Each row is one of 7 crystals that contain titanium. The columns hold maximum zone-centre phonon frequency without LO shift and mean nearest-neighbour distance. The values come from PBEsol calculations run in SIESTA 5.4.2.

```
crystal	structure	max. phonon at Γ, no LO shift (cm⁻¹)	mean nearest-neighbour distance (Å)
TiN	rock salt	536.0	2.11
TiSe2	P4_2/mnm	313.6	2.49
TiGe	zinc blende	245.3	2.50
TiPtSi	half-Heusler	301.9	2.53
TiPdSi2	Pmmm	359.1	2.65
TiZn	CsCl type	226.1	2.67
TiNb	Cmmm	175.8	2.81
```

Crystals with a larger mean nearest-neighbour distance mostly have a lower maximum zone-centre phonon frequency without LO shift. TiPdSi2 and TiGe are one exception to this. The mean nearest-neighbour distance of TiPdSi2 is larger (2.65 Å against 2.50 Å). Its maximum zone-centre phonon frequency without LO shift is higher (359.1 cm⁻¹ against 245.3 cm⁻¹).